## Volume per atom and density for a set of crystals of space group P3m1 that contain phosphorus

Listed here are 15 crystals of space group P3m1 that contain phosphorus with their volume per atom and density, calculated with PBE+D3 in GPAW. Mean atomic masses are taken from the formulas, not from the calculations.

\begin{tabular}{lrrr}
\hline
crystal & volume per atom (Å³) & mean atomic mass (u) & density (g/cm³) \\
\hline
In4PN3 & 17.9 & 66.53 & 6.177 \\
Ga4PN3 & 13.9 & 43.99 & 5.256 \\
In2AsP & 27.2 & 83.88 & 5.115 \\
In3SbP2 & 28.7 & 88.03 & 5.088 \\
Ga3SbP2 & 23.5 & 65.48 & 4.617 \\
Ga2AsP & 22.2 & 61.34 & 4.595 \\
Ga6AsP5 & 21.3 & 54.01 & 4.205 \\
AlGaPN & 15.9 & 35.42 & 3.709 \\
MgZnPI & 28.0 & 61.89 & 3.672 \\
AlGa2P3 & 20.8 & 43.23 & 3.447 \\
Al2InP3 & 22.2 & 43.62 & 3.260 \\
GaAlP2 & 20.8 & 39.66 & 3.171 \\
Al3SbP2 & 23.3 & 44.11 & 3.143 \\
Al3AsPN & 17.7 & 33.47 & 3.138 \\
Al4PN3 & 12.6 & 22.62 & 2.984 \\
\hline
\end{tabular}

Crystals with a higher mean atomic mass mostly have a higher density as well. The tendency does not hold for Al3SbP2 and AlGaPN. Although the mean atomic mass of Al3SbP2 is higher (44.11 u against 35.42 u), its density is lower (3.143 g/cm³ against 3.709 g/cm³). Al3SbP2 is less dense than AlGaPN despite its heavier atoms, because each atom takes up more room, at 23.3 Å³ against 15.9 Å³. A second deviation occurs for MgZnPI and Ga4PN3. Although the mean atomic mass of MgZnPI is higher (61.89 u against 43.99 u), its density is lower (3.672 g/cm³ against 5.256 g/cm³). Density is the mean atomic mass divided by the volume per atom. For MgZnPI, the volume per atom of 28.0 Å³ is above the 13.9 Å³ of Ga4PN3. This more than offsets its heavier atoms, so MgZnPI is the less dense crystal. In the series Al3SbP2 3.143 g/cm³, Ga3SbP2 4.617 g/cm³, In3SbP2 5.088 g/cm³, the density increases at every step.